# Table of maximum atomic spin moment, volume per atom and formation energy for crystals of space group P6/mmm

For this table I ran VASP with PBE on 11 crystals of space group P6/mmm and took their maximum atomic spin moment, volume per atom and formation energy from the output.

| crystal | max. spin moment of an atom (μB) | volume per atom (Å³) | formation energy (eV/atom) |
|---|---|---|---|
| Y3Ni13C2 | 0.35 | 12.7 | -0.286 |
| MgIn6Fe6 | 2.28 | 17.3 | 0.098 |
| BaMn6Al3Ni2 | 3.50 | 17.1 | 0.061 |
| TiCo6Ge6 | 0.00 | 13.0 | -0.285 |
| MgCo6Ge6 | 0.00 | 13.2 | -0.232 |
| CaMn2Al9 | 0.00 | 17.0 | -0.208 |
| Y3Fe3Co10C2 | 2.46 | 12.8 | -0.144 |
| YAl3Fe2 | 1.60 | 16.3 | -0.350 |
| LaY3Ni2Si6 | 0.00 | 19.2 | -0.860 |
| CaMn2Zn3 | 3.36 | 17.9 | 0.009 |
| Lu5Fe19C6 | 2.51 | 11.8 | -0.146 |

As far as I can see, formation energy and maximum atomic spin moment tend to rise together here. An exception I noticed is CaMn2Al9: its formation energy of -0.208 eV/atom is above the -0.350 eV/atom of YAl3Fe2, but its maximum atomic spin moment, 0.00 μB, is smaller than the 1.60 μB I get for YAl3Fe2. I averaged the formation energy separately: -0.410 eV/atom for the 4 crystals that contain yttrium, and -0.100 eV/atom for the rest.